### Tin-doped crystals: distance to the site's neighbours and substitution energy

For 6 tin-doped crystals, the table gives the distance to the site's neighbours and substitution energy calculated with SevenNet-l3i5 in SevenNet 0.13.0.

| crystal | crystal structure | defect | mean distance to neighbours (Å) | substitution energy (eV) |
|---|---|---|---|---|
| V3Al3N8 | R3 | Sn-doped, cell of 28 atoms | 2.093 | 2.8 |
| Hf2TiMoSi4 | Pm | Sn-doped, cell of 32 atoms | 2.755 | 2.2 |
| Al6Sb3AsP2 | Cm | Sn-doped, cell of 48 atoms | 2.699 | 1.2 |
| AlGaIn2O6 | P-6m2 | Sn-doped, cell of 30 atoms | 2.152 | 0.7 |
| Bi3SbTe3Se3 | – | Sn-doped, sheet, cell of 20 atoms | 3.058 | 0.0 |
| BaMg2Tl | Heusler | Sn-doped, cell of 32 atoms | 3.389 | -0.4 |

Crystals with a higher substitution energy mostly have a smaller distance to the site's neighbours. Sn-doped Hf2TiMoSi4 and Sn-doped AlGaIn2O6 go against this tendency. The substitution energy of Sn-doped Hf2TiMoSi4 is higher (2.2 eV against 0.7 eV), but its distance to the site's neighbours is larger (2.755 Å against 2.152 Å).

Here the defects carry no charge, and atoms are exchanged with the pure elements in computing their energies.